Volume per atom and density of crystals that contain silicon

Using MACE 0.3.16 with MACE-MPA-0, we computed the volume per atom and density of 9 crystals that contain silicon. The table summarizes the results. The mean atomic mass is not a calculated result but follows from the formula.

| crystal | structure | volume per atom (Å³) | mean atomic mass (u) | density (g/cm³) |
|---|---|---|---|---|
| NiIrSi | Amm2 | 12.872 | 93 | 12.0 |
| GdPt2Si2 | I4/mmm | 17.461 | 121 | 11.5 |
| NiIrSiGe | Pm | 14.018 | 88 | 10.4 |
| TaSi2 | P6_222 | 14.461 | 79 | 9.1 |
| ZrCo2Si2 | I4/mmm | 13.577 | 53 | 6.5 |
| SiSn2Pb | P2_1/m | 33.039 | 118 | 5.9 |
| ZrSiSe | P4/nmm | 18.566 | 66 | 5.9 |
| Si3GeO8 | Immm | 8.491 | 24 | 4.6 |
| Si3Sn2 | Imm2 | 25.833 | 64 | 4.1 |

In this set, the density is highest for NiIrSi (12.0 g/cm³) and lowest for Si3Sn2 (4.1 g/cm³). Crystals with a higher density tend to have a higher mean atomic mass as well.

TaSi2 runs against this trend: its density is higher than that of SiSn2Pb (9.1 g/cm³ against 5.9 g/cm³), yet its mean atomic mass, at 79 u, is lower than the 118 u of SiSn2Pb. SiSn2Pb is the less dense of the two even though its atoms are heavier. The reason is that they take up more room, 33.039 Å³ per atom against 14.461 Å³ for TaSi2.